Elastic constant C33 and Young's modulus across crystals that contain gallium

Tabulated are calculated elastic constant C33 and Young's modulus (r2SCAN, GPAW) for 11 crystals that contain gallium.

| crystal | C33 (GPa) | Young's modulus (GPa) |
|---|---|---|
| GaAgHg2Se4 (I-42m) | 62.6 | 41.4 |
| Ga2TeSe2 (I4_1md) | 45.0 | 45.5 |
| GaAgTe2 (I-42d) | 59.7 | 48.4 |
| GaInAg2S4 (I-42m) | 87.3 | 49.3 |
| AgGaS2 (I-42d) | 80.2 | 52.1 |
| GaAuTe2 (I-42d) | 70.0 | 56.6 |
| GaIn3H12 (R-3m) | 69.7 | 57.2 |
| Ga2InSb2As (I-4m2) | 86.0 | 79.2 |
| SrGaGeH (P3m1) | 71.6 | 101.9 |
| Ga3SbP2 (P3m1) | 157.8 | 114.5 |
| Be2GaCuS4 (I-42m) | 143.0 | 129.1 |

Crystals with a higher elastic constant C33 mostly have a higher Young's modulus as well. The trend does not hold for GaInAg2S4 and GaIn3H12: with a higher elastic constant C33 (87.3 GPa against 69.7 GPa), GaInAg2S4 has a lower Young's modulus (49.3 GPa against 57.2 GPa). Crystals that contain tellurium (3 in total) average 58.2 GPa in elastic constant C33, the others 94.8 GPa. The elastic constant C33 is highest for Ga3SbP2, at 157.8 GPa, and lowest for Ga2TeSe2, at 45.0 GPa.